Calculated ionisation energy and band gap of films with (010) faces

Here we look at 9 films with (010) faces. For each one, the ionisation energy and band gap were calculated with LAK, using VASP 6.6.1. These calculations start from crystal structures that had been relaxed with another method, namely r2SCAN.

```
crystal          crystal structure              film  ionisation energy (eV)  band gap (eV)
PbSO3(010)                  P2_1/m            10.8 Å                    6.39           3.47
BiSI(010)                     Pnma             8.4 Å                    6.32           2.51
MgCd2Te2Se(010)                 Cm             6.7 Å                    5.80           2.32
Cd3Te2Se(010)                 Imm2            13.5 Å                    5.60           1.64
AlIn2As3(010)                 Imm2            18.9 Å                    5.25           1.44
ScAl5N6(010)                  C2/m            13.2 Å                    4.85           1.38
Si2Ge3Sn(010)                 Imm2  12.1 Å, H-capped                    4.30           1.09
Al2GaSb3(010)                 Imm2            19.6 Å                    4.88           1.00
OsP2(010)                     Pnnm            14.7 Å                    5.66           0.85
```

The ionisation energy ranges from 4.30 eV for Si2Ge3Sn(010) up to 6.39 eV for PbSO3(010). The band gap and the ionisation energy tend to rise together in this table, although not without exception. Not every pair follows this. The ionisation energy of ScAl5N6(010) (4.85 eV) is lower than that of OsP2(010) (5.66 eV), even though ScAl5N6(010) has a larger band gap, 1.38 eV against 0.85 eV. Splitting the table in two is useful here: the 3 crystals that contain aluminium average 4.99 eV in ionisation energy, and the others average 5.68 eV.